Table of net spin moment per atom and mean nearest-neighbour distance for films that contain vanadium

The table holds 14 films that contain vanadium with their net spin moment per atom and mean nearest-neighbour distance, all calculated with PBEsol using Quantum ESPRESSO.

```
crystal         crystal structure                     film  net moment per atom (μB)  mean nearest-neighbour distance (Å)
VCrO4(110)                   Cmcm                    4.6 Å                     0.500                                1.806
TiVO4(100)                P-42_1m                    6.8 Å                     0.164                                1.822
VO2(100)                 P4_2/mnm                    6.8 Å                     0.331                                1.825
NbVO4(100)                  I-4m2                    3.9 Å                     0.276                                1.862
VAlO3(0001)                   R-3                   18.2 Å                     0.400                                1.874
TaVO4(100)                   Cmmm                    6.6 Å                     0.286                                1.877
VSnO4(100)                   Cmmm                    9.7 Å                     0.167                                1.907
Li2VMoO4(010)                C2/m                    6.9 Å                     0.050                                1.951
Hf2V2SeO7(010)                  –  13 Å, Se at the surface                     0.183                                1.993
VF2(001)                   rutile                    8.1 Å                     1.000                                2.010
VNiSi(110)           half-Heusler                    3.8 Å                     0.332                                2.244
V2MnFe(110)                P4/mmm                    4.0 Å                     0.075                                2.306
VSi2(0001)                      –   10 Å, V at the surface                     0.191                                2.467
VSe(10-10)              NiAs type                   15.8 Å                     1.007                                2.509
```

The mean nearest-neighbour distance of VSe(10-10), 2.509 Å, is the largest mean nearest-neighbour distance here, while that of VCrO4(110), 1.806 Å, is the smallest mean nearest-neighbour distance. Sorting by the net spin moment per atom does not bring the mean nearest-neighbour distance into any recognisable order. For VF2(001) and VSe(10-10) the net spin moment per atom is almost the same (1.000 μB, 1.007 μB). The mean nearest-neighbour distance is not: 2.010 Å for VF2(001), 2.509 Å for VSe(10-10).